Maximum atomic spin moment and formation energy across a set of crystals of four elements

Using VASP with PBE, the maximum atomic spin moment and formation energy were calculated for 14 crystals of four elements, and the results are collected in the table below. It should be said that the mean atomic mass is taken from the formula and not from the calculations.

| crystal | max. spin moment of an atom (μB) | formation energy (eV/atom) | mean atomic mass (u) |
|---|---|---|---|
| Sr3Tl2Co8Sn (Pnnm) | 1.7 | 0.148 | 90.13 |
| Cr6Pb5BC (Amm2) | 2.5 | 0.407 | 105.45 |
| Ba2VRuO6 (P4/mmm) | 0.9 | -2.216 | 52.27 |
| CaCu3Sn4O12 (Im-3) | 0.6 | -1.423 | 44.88 |
| KGdRu2S6 (P4/mmm) | 6.7 | -0.627 | 59.08 |
| Ti4Fe4Ge5Sn2 (Fmm2) | 1.7 | -0.293 | 67.69 |
| Ti3NbFe2B (Fd-3m) | 0.0 | -0.182 | 51.29 |
| LaMn6Ge4P2 (Cmcm) | 2.2 | -0.254 | 63.15 |
| MnGe3Se2S2 (Imm2) | 4.3 | -0.248 | 61.86 |
| HfTiMn2O6 (R3) | 4.4 | -2.538 | 43.22 |
| Mn4MoSiC (Cmc2_1) | 2.6 | -0.215 | 50.83 |
| SrCaCo2O4 (I4/mmm) | 1.8 | -1.821 | 38.70 |
| HfMn6SiP3 (P-6m2) | 2.0 | -0.628 | 57.19 |
| Zr6In16Co6Rh (Fm-3m) | 0.0 | -0.098 | 97.96 |

Comparing the maximum atomic spin moment with the formation energy does not show a clear pattern in this table.